This entry covers 10 crystals of three elements. Their density, mean nearest-neighbour distance and minimum direct gap were calculated with vdW-DF-cx, using Quantum ESPRESSO. The mean atomic mass is given for reference. It follows from the formula alone.

| crystal | structure | density (g/cm³) | mean nearest-neighbour distance (Å) | mean atomic mass (u) | minimum direct gap (eV) |
|---|---|---|---|---|---|
| LaAlO3 | R-3c | 6.522 | 2.02 | 42.8 | 3.94 |
| PbTiO3 | P4mm | 8.114 | 2.01 | 60.6 | 2.06 |
| GaAlAs2 | P-4m2 | 4.457 | 2.46 | 61.6 | 0.93 |
| KTaO3 | cubic perovskite | 7.026 | 2.16 | 53.6 | 2.82 |
| ZrHgN2 | R-3m | 9.948 | 2.30 | 80.0 | 1.14 |
| BaTiO3 | P4mm | 6.105 | 2.10 | 46.6 | 2.23 |
| CuBSe2 | I-42d | 5.785 | 2.15 | 58.1 | 1.40 |
| B4PN3 | Amm2 | 3.286 | 1.63 | 14.5 | 0.45 |
| PbZrO3 | Amm2 | 7.926 | 2.10 | 69.3 | 2.87 |
| HgPbTe2 | P3m1 | 6.851 | 2.90 | 165.7 | 0.48 |

Where the mean atomic mass is higher, the mean nearest-neighbour distance is mostly larger too. PbTiO3 and BaTiO3 do not fit the tendency. The mean atomic mass is 60.6 u for PbTiO3 and 46.6 u for BaTiO3. The mean nearest-neighbour distance is 2.01 Å for PbTiO3 and 2.10 Å for BaTiO3, so the mean nearest-neighbour distance of PbTiO3 is smaller.

Likewise, PbZrO3 has a higher mean atomic mass than KTaO3, at 69.3 u compared with 53.6 u. Its mean nearest-neighbour distance of 2.10 Å is nevertheless smaller than the 2.16 Å of KTaO3. HgPbTe2 has the largest mean nearest-neighbour distance in the table, at 2.90 Å. B4PN3 has the smallest, at 1.63 Å.